# Crystals of space group Pca2_1 and their band gaps

For 7 crystals of space group Pca2_1, the band gaps were calculated with GLLB-SC. The calculations were run in GPAW, and the results are collected in the table below. Before these calculations, all structures were relaxed with r2SCAN. The mean atomic mass is determined by the formula and does not depend on the calculations.

<table>
<tr><th>crystal</th><th>band gap (eV)</th><th>mean atomic mass (u)</th></tr>
<tr><td>InAlN2</td><td>2.813</td><td>42.5</td></tr>
<tr><td>HfSe2</td><td>1.636</td><td>112.1</td></tr>
<tr><td>ZrO2</td><td>7.001</td><td>41.1</td></tr>
<tr><td>ZrSe2</td><td>1.429</td><td>83.1</td></tr>
<tr><td>HfO2</td><td>7.502</td><td>70.2</td></tr>
<tr><td>GaAlN2</td><td>4.751</td><td>31.2</td></tr>
<tr><td>AlBN2</td><td>7.525</td><td>16.5</td></tr>
</table>

The table shows a tendency for the band gap to decrease as the mean atomic mass increases. HfO2 and GaAlN2 run against this tendency. HfO2 has the higher mean atomic mass (70.2 u against 31.2 u), yet its band gap is larger (7.502 eV against 4.751 eV).